# Crystals of space group I4/m that contain oxygen and their minimum optical phonon frequency and density

So what we're looking at is minimum optical phonon frequency and density for 16 crystals of space group I4/m that contain oxygen, all calculated with PBEsol in the unnamed code.

| crystal | min. optical phonon at Γ (cm⁻¹) | density (g/cm³) |
|---|---|---|
| Sr2HfSnO6 | -78.0 | 7.1 |
| Ba4CdO5 | -152.6 | 6.5 |
| Sr2MgMoO6 | 28.1 | 5.3 |
| Sr2ZrHfO6 | -83.0 | 6.6 |
| TaPb2BiO6 | -128.3 | 10.1 |
| Sr2ZrRuO6 | -40.0 | 6.0 |
| Ca2ZrTiO6 | -142.3 | 4.4 |
| Sr2TiSnO6 | -37.6 | 5.8 |
| Sr2RuSnO6 | -66.2 | 6.5 |
| Sr2HfTaO6 | -43.6 | 7.9 |
| Sr2ZrTaO6 | -49.0 | 6.8 |
| Sr2FePbO6 | -46.6 | 6.9 |
| Ca2FePbO6 | -154.5 | 6.1 |
| Ba4MgO5 | -224.1 | 5.9 |
| Ba4SrO5 | 52.5 | 6.0 |
| Ba4CaO5 | -139.6 | 5.8 |

Among these crystals, TaPb2BiO6 has the highest density, 10.1 g/cm³, while Ca2ZrTiO6 has the lowest, 4.4 g/cm³. For minimum optical phonon frequency and density, there's no clear pattern across the table. The 3 crystals that contain tantalum have a mean density of 8.3 g/cm³, and the rest have one of 6.1 g/cm³. Now follow one series down a group of the periodic table: Ba4MgO5 5.9 g/cm³, Ba4CaO5 5.8 g/cm³, Ba4SrO5 6.0 g/cm³. Here the density doesn't move in one direction all the way.

In this table, a negative frequency stands for an imaginary one. An imaginary frequency tells us the structure is not stable in this form.